Table of maximum gap near the Fermi level, substitution energy and change in volume per atom for point defects in crystals that contain titanium

Unnamed-code calculations with HSE06 supplied the maximum gap near the Fermi level, substitution energy and change in volume per atom of the 9 point defects in crystals that contain titanium tabulated below.

| crystal | crystal structure | defect | max. gap near the Fermi level (eV) | substitution energy (eV) | change in volume (%) |
|---|---|---|---|---|---|
| BaTiO3 | R3m | Mg-doped, cell of 45 atoms | 4.12 | 2.539 | -1.0 |
| SrTiO3 | I4/mcm | Y-doped, cell of 40 atoms | 3.48 | -0.184 | -0.8 |
| Sr2TiO4 | I4/mmm | W-doped, cell of 63 atoms | 3.09 | 4.621 | 0.7 |
| TiZnO3 | R-3 | Hg-doped, cell of 40 atoms | 4.48 | 3.272 | 2.3 |
| TiFe4Si3 | P4/mmm | Sb-doped, cell of 32 atoms | 0.87 | 4.356 | 2.7 |
| Sr3Ti2O7 | I4/mmm | S-doped, cell of 48 atoms | 2.89 | 4.056 | 2.8 |
| TiBi2O5 | Cmc2_1 | S-doped, cell of 32 atoms | 3.60 | 2.578 | 3.6 |
| TiO2 | I4_1/amd | Bi-doped, cell of 30 atoms | 1.88 | 8.624 | 4.8 |
| Ti4Bi2O11 | C2/m | S-doped, cell of 34 atoms | 3.51 | 4.051 | 5.3 |

In this set the maximum gap near the Fermi level is largest for Hg-doped TiZnO3 (4.48 eV) and smallest for Sb-doped TiFe4Si3 (0.87 eV). A larger maximum gap near the Fermi level goes, on the whole, with a lower substitution energy. Against the trend, Hg-doped TiZnO3 combines a larger maximum gap near the Fermi level than Y-doped SrTiO3 (4.48 eV versus 3.48 eV) with a higher substitution energy (3.272 eV versus -0.184 eV). Similar maximum gap near the Fermi level does not imply similar substitution energy: Y-doped SrTiO3 (3.48 eV, -0.184 eV) and S-doped Ti4Bi2O11 (3.51 eV, 4.051 eV) show this.